We calculated the surface energy and mean nearest-neighbour distance of 13 films with (001) faces. The method was PET-MAD-S 1.6, and the program was UPET 0.3.1. The results fill the table below.

```
crystal,crystal structure,film,surface energy (J/m²),mean nearest-neighbour distance (Å)
IrTe2(001),C2/m,8.8 Å,0.824,2.60
MgZn(001),C2/m,18.4 Å,0.878,2.73
PdPtTe4(001),P2_1/c,6.6 Å,0.160,2.69
TaNb4N5(001),I4/m,4.3 Å,1.204,2.14
BaCl2(001),Pnma,18.7 Å,0.325,3.09
Nb2W(001),Fmmm,6.9 Å,2.209,2.74
ThS2(001),Pnma,8.6 Å,0.563,2.80
PbS(001),rock salt,5.9 Å,0.134,2.66
PbF2(001),Pnma,11.5 Å,0.286,2.37
Fe(001),fcc,5.1 Å,3.812,2.37
ThGe2(001),Cmcm,4.0 Å,0.965,2.69
SrF2(001),Pnma,11.1 Å,0.640,2.42
SrTe2(001),Pa-3,4.0 Å,0.295,2.94
```

Does the mean nearest-neighbour distance follow the surface energy here? Not in any clear way. Fe(001) has the highest surface energy in the table, at 3.812 J/m². PbS(001) has the lowest, at 0.134 J/m².